The table below lists the bulk modulus, shear modulus and band gap of 7 crystals that contain oxygen, as I calculated them with LDA in VASP.

```
crystal                    bulk modulus (GPa)  shear modulus (GPa)  band gap (eV)
Li2SO3 (Cc)                              63.1                   33           4.69
BaNbSO2 (P4/mmm)                        146.5                   73           0.00
ScAlCu2O4 (P-3m1)                       173.5                   60           2.06
Mg3Zn2O5 (C2/m)                         187.4                  108           2.77
SrTiO3 (cubic perovskite)               200.6                  125           1.80
Sr2TiMnO6 (P4/mmm)                      204.0                  127           0.00
RuO2 (Pa-3)                             338.9                  171           0.00
```

The band gap and the shear modulus tend to move in opposite directions, with some exceptions. The tendency does not hold for SrTiO3 and BaNbSO2. The band gap of SrTiO3 is larger (1.80 eV against 0.00 eV), but its shear modulus (125 GPa) is higher than that of BaNbSO2 (73 GPa). With LDA, calculated band gaps usually come out smaller than measured values.